**Ionisation energy, minimum direct gap and electron affinity calculated for films with (0001) faces that contain nitrogen**

Using VASP with HSE06, we computed the ionisation energy, minimum direct gap and electron affinity of 9 films with (0001) faces that contain nitrogen, and the table reports the results. The geometries were taken from a preceding relaxation with PBEsol.

```
crystal           crystal structure                    film  ionisation energy (eV)  minimum direct gap (eV)  electron affinity (eV)
Ba9Sc2GaN9(0001)                  –  8 Å, Sc at the surface                    2.87                    1.438                   1.747
Ba9Al2GaN9(0001)                  –  8 Å, Al at the surface                    3.35                    1.548                   1.943
Ba3GaN3(0001)                     –  8 Å, Ga at the surface                    3.36                    1.529                   1.984
Ba9GaIn2N9(0001)                  –  8 Å, In at the surface                    3.51                    1.618                   2.092
Ge15Sb2N18(0001)                  –  8 Å, Sb at the surface                    5.65                    1.344                   4.309
Sn3N4(0001)                  P6_3/m                   5.2 Å                    6.32                    1.133                   5.375
Ge15As2N18(0001)                  –  8 Å, As at the surface                    6.34                    2.118                   4.294
Ge15P2N18(0001)                   –   8 Å, P at the surface                    6.54                    2.171                   4.394
Ge3N4(0001)                  P6_3/m                   4.6 Å                    6.80                    1.474                   5.366
```

Crystals with a larger electron affinity tend to have a higher ionisation energy as well, although the trend is not strict. An example that departs from the trend is Sn3N4(0001). Its electron affinity of 5.375 eV lies above the 4.394 eV of Ge15P2N18(0001), yet its ionisation energy is lower: 6.32 eV against 6.54 eV. The highest ionisation energy in the table belongs to Ge3N4(0001) (6.80 eV), and the lowest to Ba9Sc2GaN9(0001) (2.87 eV).